Below are the formation energy, Young's modulus and bulk modulus of 14 crystals of space group Pm-3m. All values were calculated with PET-OMAD-S in UPET.

```
crystal   formation energy (eV/atom)  Young's modulus (GPa)  bulk modulus (GPa)
CsK3H4                         −0.19                   18.3                 7.9
YAl3N4                         −1.08                  381.5               210.1
Li4I3Cl                        −1.42                   39.1                25.3
Sr4Te3S                        −1.79                   59.7                42.0
Ca3TlN                         −0.73                   75.5                51.9
Cs3RbBr4                       −1.87                   15.2                12.4
Cs3KI4                         −1.63                   10.6                 9.3
BaPb3Te4                       −0.68                   46.8                40.7
Lu3TiN4                        −1.64                  384.6               191.7
Lu4Se3S                        −1.55                   47.5                85.8
Y4PS3                          −2.08                  117.9                91.2
Pb4Te3Se                       −0.39                   53.6                45.0
Y4SeS3                         −2.07                   94.6                93.1
ZrHf3C4                        −0.99                  373.3               223.0
```

Comparing the formation energy with the bulk modulus across the table reveals no clear pattern. For the 4 crystals that contain sulfur, the mean formation energy comes to −1.87 eV/atom. The remaining crystals have a mean of −1.06 eV/atom. The formation energy of CsK3H4, −0.19 eV/atom, is the highest value in the table, and that of Y4PS3, −2.08 eV/atom, is the lowest. Cs3KI4 and Lu3TiN4 have nearly the same formation energy (−1.63 eV/atom and −1.64 eV/atom) but clearly different bulk moduli (9.3 GPa and 191.7 GPa).